## Crystals of space group P-42m: band gaps

Calculations with WC in GPAW gave the band gaps of 6 crystals of space group P-42m, which are collected in this table. Before these calculations, all structures had been relaxed with PBE. No calculation was needed for the mean atomic mass, which followed from the formula.

```
crystal     mean atomic mass (u)  band gap (eV)
Zn3Sn3As4                   85.2           0.00
Zr2HfTiSe8                  86.7           0.21
Al6GaBAs8                   52.6           0.66
Al6GaBP8                    30.6           1.21
Al6GaBN8                    22.2           3.17
Zr2HfTiO8                   44.7           3.35
```

The band gap ranged from 0.00 eV for Zn3Sn3As4 to 3.35 eV for Zr2HfTiO8. Crystals with a larger band gap mostly had a lower mean atomic mass. Zr2HfTiSe8 and Zn3Sn3As4 went against this. With a band gap of 0.21 eV, Zr2HfTiSe8 exceeded Zn3Sn3As4, at 0.00 eV, yet the mean atomic mass of Zr2HfTiSe8 was 86.7 u and thus higher than the 85.2 u of Zn3Sn3As4. For Al6GaBN8 3.17 eV, Al6GaBP8 1.21 eV, Al6GaBAs8 0.66 eV, where only one element moved down its group, the band gap decreased step by step.